Results for crystals of space group P3m1 that contain phosphorus: maximum zone-centre phonon frequency without LO shift, minimum optical phonon frequency and volume per atom

We calculated maximum zone-centre phonon frequency without LO shift, minimum optical phonon frequency and volume per atom for 14 crystals of space group P3m1 that contain phosphorus with PBE in VASP 6.6.1, and the results are collected in the table below.

| crystal | max. phonon at Γ, no LO shift (cm⁻¹) | min. optical phonon at Γ (cm⁻¹) | volume per atom (Å³) |
|---|---|---|---|
| MgSnP2 | 373.90 | 66 | 25.670 |
| InBPN | 904.47 | 129 | 14.121 |
| Al3P2N | 656.17 | 93 | 17.182 |
| AlIn2As2P | 348.20 | 47 | 26.429 |
| K2Mg2SbP | 304.56 | 22 | 35.638 |
| InBP2 | 691.71 | 79 | 18.361 |
| Ga3SbP2 | 340.99 | 48 | 23.764 |
| Al2SbP | 401.64 | 69 | 25.236 |
| Mg2BeAsP | 385.87 | 113 | 18.000 |
| Al3As2P | 418.02 | 68 | 22.610 |
| Al3SbPN | 676.75 | 56 | 19.440 |
| MgSiP2 | 533.97 | 77 | 21.706 |
| Mg2CdAsP | 287.99 | 106 | 21.257 |
| ZnSiP2 | 493.44 | 83 | 19.561 |

K2Mg2SbP comes out on top for volume per atom with 35.638 Å³, while InBPN sits at the bottom with 14.121 Å³. Sorting by volume per atom mostly sorts by minimum optical phonon frequency in reverse: crystals with a larger volume per atom generally show a lower minimum optical phonon frequency. The trend breaks for Al2SbP and Al3SbPN. With 25.236 Å³ against 19.440 Å³, the volume per atom of Al2SbP is larger, while its minimum optical phonon frequency of 69 cm⁻¹ is higher than the 56 cm⁻¹ of Al3SbPN.